**Mean nearest-neighbour distance and density of crystals that contain tantalum**

Values of mean nearest-neighbour distance and density for 15 crystals that contain tantalum follow. They were calculated with SevenNet-0 in SevenNet 0.13.0. Mean atomic masses follow from the formulas, not from the calculations.

\begin{tabular}{lrrrr}
\hline
crystal & structure & mean atomic mass (u) & mean nearest-neighbour distance (Å) & density (g/cm³) \\
\hline
TaNb2VO10 & Pm & 41.26 & 1.892 & 4.947 \\
TaNbO5 & Cmcm & 50.55 & 1.926 & 4.308 \\
HfTaSiO6 & Imm2 & 53.72 & 1.983 & 9.019 \\
Mg4Ta2O9 & P-3c1 & 40.21 & 1.985 & 5.995 \\
TaNbV2O8 & Immm & 41.98 & 2.005 & 5.981 \\
LuTaO4 & I4\_1md & 69.99 & 2.011 & 8.982 \\
Ta4NbWCN5 & Pm & 90.22 & 2.106 & 13.097 \\
Ta2C & R-3m & 124.64 & 2.194 & 14.730 \\
TaMoCN & P3m1 & 75.73 & 2.206 & 11.578 \\
Cs2LaTa2O8 & P4/mmm & 68.82 & 2.313 & 6.272 \\
TaWMo2P4 & Cm & 85.07 & 2.453 & 9.487 \\
TaVSi2P2 & P4mm & 58.34 & 2.492 & 6.799 \\
Ta2NbCo9 & P-3m1 & 82.10 & 2.573 & 11.274 \\
TaWMo2 & Cmm2 & 139.17 & 2.696 & 13.992 \\
TaIn & CsCl type & 147.88 & 2.962 & 12.269 \\
\hline
\end{tabular}

The highest density belongs to Ta2C, at 14.730 g/cm³. The lowest density belongs to TaNbO5, at 4.308 g/cm³. A higher mean atomic mass tends to go with a higher density, with some exceptions. The trend does not hold for TaNbO5 and Mg4Ta2O9. TaNbO5 has the higher mean atomic mass, 50.55 u against 40.21 u, but its density is lower, 4.308 g/cm³ against 5.995 g/cm³. TaNbO5 has heavier atoms yet is less dense than Mg4Ta2O9, because they take up more room: 19.49 Å³ per atom against 11.14 Å³. The mean density is 6.501 g/cm³ among the 7 crystals that contain oxygen and 11.653 g/cm³ among the others.